**Crystals of space group Cm: formation energy, density and mean nearest-neighbour distance**

Here are 12 crystals of space group Cm, with their formation energy, density and mean nearest-neighbour distance as calculated with PBEsol using Quantum ESPRESSO. Of all the numbers in the table, only the mean atomic mass is fixed by the formula instead of calculated.

| crystal | formation energy (eV/atom) | density (g/cm³) | mean nearest-neighbour distance (Å) | mean atomic mass (u) |
|---|---|---|---|---|
| Ge2Sb2Te3Se2 | -0.107 | 6.1 | 2.74 | 103.28 |
| Ga4InSb5 | -0.106 | 5.6 | 2.66 | 100.25 |
| Al6SbAs4P | -0.390 | 3.6 | 2.44 | 51.19 |
| Y3Sc2InN6 | -1.580 | 5.9 | 2.30 | 46.29 |
| AlIn2B3As6 | 0.096 | 5.3 | 2.20 | 61.55 |
| Zr3Nb3CN5 | -1.448 | 7.8 | 2.19 | 52.87 |
| Zr2HfTi3N6 | -1.921 | 7.7 | 2.15 | 49.05 |
| Al6As2PN3 | -0.707 | 3.5 | 2.04 | 32.06 |
| Mg3Zn2CdO6 | -1.987 | 4.6 | 1.98 | 34.34 |
| Y2HfGeO7 | -3.130 | 5.5 | 1.91 | 49.18 |
| ZrWMoO8 | -2.451 | 4.6 | 1.80 | 45.36 |
| MgSiO3 | -2.578 | 3.3 | 1.74 | 20.08 |

By and large, the larger the mean nearest-neighbour distance, the higher the formation energy. The tendency has exceptions, among them Ge2Sb2Te3Se2 and AlIn2B3As6. Although the mean nearest-neighbour distance of Ge2Sb2Te3Se2 is larger, at 2.74 Å against 2.20 Å, its formation energy is lower: -0.107 eV/atom against 0.096 eV/atom.

Calculations of this kind cannot tell whether all of these crystals can actually be made, and some of them exist only on paper.